Unnamed-code calculations with r2SCAN gave the density and volume per atom of the 15 crystals of space group P6_3/mmc set out in the table.

| crystal | density (g/cm³) | volume per atom (Å³) |
|---|---|---|
| CaSe | 3.1 | 31.9 |
| NaSb | 3.3 | 36.6 |
| CsCoCl3 | 3.6 | 27.4 |
| CuInS2 | 4.4 | 22.8 |
| SrAgAs | 6.0 | 24.9 |
| Zr3C2 | 6.2 | 15.9 |
| Zr2RuSi | 6.8 | 18.9 |
| AlMo3C2 | 7.6 | 12.4 |
| Mo2AlN | 7.6 | 12.7 |
| Fe3As | 8.0 | 12.6 |
| SrIrAs | 8.5 | 23.2 |
| ZrNi2Sn | 8.6 | 15.8 |
| ScTaN2 | 9.8 | 10.7 |
| TiTa2AlC2 | 9.9 | 12.9 |
| ThHfPd6 | 12.7 | 17.2 |

Volume per atom runs from 10.7 Å³ for ScTaN2 up to 36.6 Å³ for NaSb. By and large, the density falls as the volume per atom rises. Crystals whose volume per atom is larger tend to have a density that is lower. It does not hold for ThHfPd6 against AlMo3C2: volume per atom 17.2 Å³ against 12.4 Å³, but density 12.7 g/cm³ against 7.6 g/cm³, so the density of ThHfPd6 is higher. Although the volume per atom of CuInS2 (22.8 Å³) is close to that of SrIrAs (23.2 Å³), the density is quite different, 4.4 g/cm³ for CuInS2 and 8.5 g/cm³ for SrIrAs. Taking only the 3 crystals that contain aluminium gives a mean volume per atom of 12.7 Å³. The rest of the table gives 21.5 Å³.